**A table of crystals of space group Pm with their mean nearest-neighbour distance, density and formation energy**

Below are 9 crystals of space group Pm. Their mean nearest-neighbour distance, density and formation energy come from PBEsol calculations carried out in VASP. The mean atomic mass is not a result of the calculations. It follows from the formula.

| crystal | mean atomic mass (u) | mean nearest-neighbour distance (Å) | density (g/cm³) | formation energy (eV/atom) |
|---|---|---|---|---|
| Mg8TeSeS6 | 37.1 | 2.472 | 2.6 | -1.31 |
| HfTaN | 124.5 | 2.171 | 14.9 | -1.24 |
| ZrTi3Si3Ge | 49.0 | 2.521 | 5.2 | -0.83 |
| Ti2TaPd3Si2Ge | 80.5 | 2.503 | 9.0 | -0.76 |
| Al2GaInSeS5 | 47.8 | 2.296 | 3.4 | -0.76 |
| ZrHfTa2Si4 | 93.0 | 2.528 | 9.7 | -0.72 |
| Zr4GeSb7 | 107.5 | 2.916 | 7.8 | -0.64 |
| In3AsP2 | 80.2 | 2.558 | 5.1 | -0.20 |
| Si7Sn9 | 79.1 | 2.527 | 4.7 | 0.16 |

Zr4GeSb7 has the largest mean nearest-neighbour distance in the table, 2.916 Å, and HfTaN the smallest, 2.171 Å. The formation energy and the mean nearest-neighbour distance tend to rise together: a higher formation energy usually means a larger mean nearest-neighbour distance. Si7Sn9 and Zr4GeSb7 go against this tendency: Si7Sn9 has the higher formation energy (0.16 eV/atom against -0.64 eV/atom), yet its mean nearest-neighbour distance, 2.527 Å, is smaller than that of Zr4GeSb7, 2.916 Å.